Computed estimated Vickers hardness, density and elastic constant C11 across crystals that contain indium

In this experiment the estimated Vickers hardness, density and elastic constant C11 of 8 crystals that contain indium were computed with PBEsol, and the unnamed code was used for all runs. The table collects the results.

| crystal | structure | estimated Vickers hardness (GPa) | density (g/cm³) | C11 (GPa) |
|---|---|---|---|---|
| Ga3InAs2N2 | P3m1 | 5.62 | 5.920 | 135.8 |
| InAlN2 | P3m1 | 10.89 | 5.467 | 262.3 |
| AlIn4Sb5 | R3m | 3.29 | 5.430 | 77.2 |
| In5SbAsP3 | R3m | 3.98 | 5.183 | 97.3 |
| In5As2P3 | I-4m2 | 4.49 | 5.123 | 108.1 |
| GaIn6P7 | R3m | 5.11 | 4.695 | 119.2 |
| Ga5InP6 | P3m1 | 7.13 | 4.290 | 147.8 |
| Al2InSbP2 | P3m1 | 5.09 | 3.940 | 117.6 |

Of all crystals in the table, Ga3InAs2N2 has the highest density, at 5.920 g/cm³, and Al2InSbP2 the lowest, at 3.940 g/cm³. For this set of crystals, knowing the elastic constant C11 says little about the density.